The table below gives the Young's modulus, mean nearest-neighbour distance and formation energy of 17 crystals that contain gold. All values come from PET-OMat-S calculations carried out in UPET 0.3.1.

\begin{tabular}{lrrrr}
\hline
crystal & structure & Young's modulus (GPa) & mean nearest-neighbour distance (Å) & formation energy (eV/atom) \\
\hline
K6InAuS4 & R-3 & 16.4 & 2.8333 & -0.85 \\
Au3PdSb & P2/m & 31.7 & 2.7558 & -0.06 \\
NiAu5Sn6 & R-3 & 45.7 & 2.7294 & -0.19 \\
LaYAu2Bi4 & P4mm & 48.2 & 3.1607 & -0.57 \\
CdAu5 & F-43m & 49.8 & 2.9143 & 0.00 \\
In4NiAg6Au & Cm & 49.9 & 2.8526 & -0.04 \\
InAuP2 & P-4m2 & 51.9 & 2.4629 & 0.05 \\
CoAuSn8 & C222 & 54.7 & 2.7328 & -0.09 \\
In2Ag3Au3 & P-6m2 & 57.2 & 2.9694 & -0.12 \\
NiAu3Sn4 & P2/m & 59.1 & 2.7040 & -0.20 \\
Sr2Au3PdGe4 & Ibam & 59.9 & 2.7647 & -0.55 \\
Ag5Au4 & I4/mmm & 63.4 & 2.9226 & -0.06 \\
Ca3Ag2AuSb2P & Pm & 68.8 & 2.8504 & -0.72 \\
CuAuPd & P2/m & 95.1 & 2.6341 & -0.08 \\
Al5Cu4Au & C2/m & 141.1 & 2.4907 & -0.25 \\
Co3NiAu2Sn2 & Fmmm & 156.1 & 2.6967 & 0.06 \\
BeAu & P2\_13 & 157.1 & 2.4903 & -0.19 \\
\hline
\end{tabular}

Among these crystals, Co3NiAu2Sn2 has the highest formation energy, 0.06 eV/atom, and K6InAuS4 the lowest, -0.85 eV/atom. In this table the mean nearest-neighbour distance and the formation energy show no clear relation. Consider Au3PdSb and Sr2Au3PdGe4. Their mean nearest-neighbour distance nearly coincides at 2.7558 Å and 2.7647 Å, while the formation energy takes the distinct values -0.06 eV/atom and -0.55 eV/atom.